### Summary of mean nearest-neighbour distance and estimated Vickers hardness in crystals that contain antimony

For 16 crystals that contain antimony, mean nearest-neighbour distance and estimated Vickers hardness were calculated with MACE-MPA-0 in MACE and are tabulated below.

| crystal | structure | mean nearest-neighbour distance (Å) | estimated Vickers hardness (GPa) |
|---|---|---|---|
| Al5SbP4 | I-4 | 2.407 | 6.4 |
| Ga6Sb2AsP3 | Pm | 2.444 | 5.0 |
| Al4SbAs2P | I-4 | 2.448 | 5.3 |
| Ga3SbAsP | P3m1 | 2.459 | 4.5 |
| AlGa4SbAs4 | Cm | 2.499 | 4.6 |
| Al3InSbAs3 | R3m | 2.540 | 3.7 |
| Al5BSb6 | P3m1 | 2.585 | 3.8 |
| GaIn5SbAs4P | Pm | 2.628 | 3.2 |
| Al3Ga2Sb4As | Imm2 | 2.631 | 4.0 |
| In2SbP | P-4m2 | 2.681 | 2.9 |
| GaIn3Sb2As2 | P3m1 | 2.684 | 3.0 |
| In3SbAs2 | Cm | 2.710 | 2.7 |
| AlGa2In2Sb5 | Cm | 2.715 | 3.3 |
| Ga3InSb4 | P-43m | 2.717 | 3.5 |
| InAlSb2 | P-4m2 | 2.739 | 3.1 |
| AlGaIn2Sb4 | P-4m2 | 2.739 | 3.1 |

Where the mean nearest-neighbour distance is larger, the estimated Vickers hardness is usually lower. An exception: Ga3InSb4 has the larger mean nearest-neighbour distance (2.717 Å against 2.681 Å for In2SbP) but a higher estimated Vickers hardness (3.5 GPa against 2.9 GPa). Values of estimated Vickers hardness run from 2.7 GPa (In3SbAs2) up to 6.4 GPa (Al5SbP4).